**Results for crystals that contain germanium: density of states near the Fermi level and density**

For 13 crystals that contain germanium, the table gives the density of states near the Fermi level and density as calculated with r2SCAN in VASP.

```
crystal	DOS within 0.2 eV of the Fermi level (states/eV per atom)	density (g/cm³)
BePt2Ge (Heusler)	0.446	14.39
MgIr2Ge (Heusler)	0.342	14.16
Ni3PtGe4 (Pm)	0.315	9.73
Ti2WGe6 (C222)	0.293	8.55
Au2GeSe3 (Imm2)	0.261	7.70
Ge5Pb3 (P3m1)	0.286	7.12
CdAu2GeTe4 (Amm2)	0.391	7.12
Cd3Ge3B2C2 (P-6m2)	0.321	6.39
Ga2GeTe2Se2 (I-4m2)	0.362	6.01
Cu2GeTe3 (Imm2)	0.155	6.01
GeSn (R3m)	0.079	5.48
Si3Ge3PbC (P3m1)	0.073	5.26
Si5Ge4Sn (R3m)	0.067	4.07
```

Of the crystals in the table, BePt2Ge has the highest density of states near the Fermi level, 0.446 states/eV per atom, and Si5Ge4Sn the lowest density of states near the Fermi level, 0.067 states/eV per atom. Crystals with a higher density tend to have a higher density of states near the Fermi level as well, though not without exception. Au2GeSe3 and Ga2GeTe2Se2 depart from this pattern. The density is higher for Au2GeSe3 (7.70 g/cm³) than for Ga2GeTe2Se2 (6.01 g/cm³), yet the density of states near the Fermi level of Au2GeSe3, at 0.261 states/eV per atom, is lower than the 0.362 states/eV per atom found for Ga2GeTe2Se2.